Here we look at 10 crystals that contain magnesium. For each one, the effective electron mass and band gap were calculated with r2SCAN, using VASP 6.6.1. A separate method, PBE, was used to relax the crystal structures before these calculations were run.

| crystal | electron mass (mₑ) | band gap (eV) |
|---|---|---|
| Mg3CdTe2Se2 (Cmm2) | 0.2 | 2.0 |
| MgHfO3 (I4/mcm) | 0.3 | 2.7 |
| Mg4SiSnO8 (F-43m) | 0.3 | 3.7 |
| MgZnGe2O6 (C2/c) | 0.3 | 3.0 |
| MgZn3Cd2O6 (Cm) | 0.2 | 1.0 |
| MgBe3O4 (Cm) | 0.5 | 6.3 |
| Mg2Ga2O5 (P2_1/m) | 0.3 | 3.1 |
| Mg2CdHgSe4 (Pmm2) | 0.1 | 1.4 |
| Ca2MgCdF8 (Pmm2) | 0.6 | 5.5 |
| MgBeO2 (Cm) | 0.4 | 5.0 |

The effective electron mass ranges from 0.1 mₑ for Mg2CdHgSe4 up to 0.6 mₑ for Ca2MgCdF8. In most cases, a crystal whose effective electron mass is larger also has a larger band gap. Compared with Mg2CdHgSe4, MgZn3Cd2O6 has the larger effective electron mass (0.2 mₑ against 0.1 mₑ), yet its band gap of 1.0 eV is smaller than the 1.4 eV of Mg2CdHgSe4.